We calculated the minimum direct gaps of 14 crystals that contain boron with HSE06@PBE in GPAW 26.7.0. The table collects the results. The structures had been relaxed with r2SCAN before these calculations. Unlike the other columns, the mean atomic mass follows directly from the formula.

```
crystal     structure  mean atomic mass (u)  minimum direct gap (eV)
HgPb2B2O6        R-3m                 66.60                     3.45
Ga2InBP4         P3m1                 48.62                     0.83
AlB3As4         P-43m                 44.89                     1.58
GaIn4B3N8        P3m1                 42.09                     1.13
BSbO4        I4_1/amd                 32.76                     3.59
RbZn2BH2O3        R32                 30.78                     5.85
KBe2BBr2O3        R32                 30.64                     6.06
YAlBN3           P3m1                 28.12                     3.03
B6Sb             R-3m                 26.66                     3.17
Al2BP3           P3m1                 26.28                     1.83
NaBF4            Cmcm                 18.30                    10.85
BPO4           P3_121                 17.63                     9.57
AlBN2          Pca2_1                 16.45                     6.03
AlB2N3         Cmc2_1                 15.10                     6.12
```

The minimum direct gap is largest for NaBF4 (10.85 eV) and smallest for Ga2InBP4 (0.83 eV). In general, the mean atomic mass is lower for crystals whose minimum direct gap is larger. Against this tendency, BSbO4 has a larger minimum direct gap than Al2BP3 (3.59 eV and 1.83 eV) and still a higher mean atomic mass (32.76 u and 26.28 u). The same holds for HgPb2B2O6 and GaIn4B3N8: although the minimum direct gap of HgPb2B2O6 (3.45 eV) is larger than that of GaIn4B3N8 (1.13 eV), the mean atomic mass of HgPb2B2O6 (66.60 u) is higher than that of GaIn4B3N8 (42.09 u).